This table collects calculated electron affinity, band gap and ionisation energy for 15 films with (11-20) faces. The calculations used LDA and were carried out in Quantum ESPRESSO 7.5. Before the present calculations, each structure was relaxed with PBEsol.

| crystal | crystal structure | film | electron affinity (eV) | band gap (eV) | ionisation energy (eV) |
|---|---|---|---|---|---|
| CdSnSb2(11-20) | P3m1 | 9.2 Å | 4.533 | 0.272 | 4.8 |
| ZnGeAsP(11-20) | R3m | 7.8 Å | 4.910 | 0.353 | 5.3 |
| BaTiSe3(11-20) | P3m1 | 9.0 Å | 3.394 | 0.780 | 4.2 |
| AlInSbP(11-20) | R3m | 8.4 Å | 4.284 | 0.864 | 5.1 |
| Cd2PCl(11-20) | R3m | 8.6 Å | 4.668 | 0.917 | 5.6 |
| Si5Sn(11-20) | P3m1 | 7.9 Å, H-capped | 3.721 | 1.094 | 4.8 |
| ScTlSe2(11-20) | R-3m | 7.8 Å | 3.804 | 1.238 | 5.0 |
| CdSe(11-20) | wurtzite | 8.6 Å | 4.591 | 1.423 | 6.0 |
| GeSiC2(11-20) | R3m | 9.5 Å, H-capped | 2.863 | 2.083 | 4.9 |
| MgZnSe2(11-20) | P3m1 | 8.2 Å | 3.965 | 2.272 | 6.2 |
| SiC(11-20) | wurtzite | 12.3 Å, H-capped | 2.645 | 2.534 | 5.2 |
| Rb3Sr3Se2C3O7F3(11-20) | – | 8 Å, Se at the surface | 2.656 | 2.568 | 5.2 |
| LaYO3(11-20) | P3m1 | 7.6 Å | 1.606 | 2.912 | 4.5 |
| RbSrCO3F(11-20) | – | 8 Å, O at the surface | 2.105 | 3.502 | 5.6 |
| BN(11-20) | wurtzite | 6.4 Å | 3.289 | 3.503 | 6.8 |

BN(11-20) shows the largest band gap in the table (3.503 eV). The smallest band gap belongs to CdSnSb2(11-20) (0.272 eV). Ranked by band gap, the crystals largely fall in the reverse order in electron affinity, but the match is not exact. CdSe(11-20) is an exception to this: its band gap is larger than that of BaTiSe3(11-20) (1.423 eV against 0.780 eV), yet its electron affinity is larger (4.591 eV against 3.394 eV). A mean band gap of 2.994 eV is found for the 3 crystals that contain oxygen. The other crystals average 1.444 eV.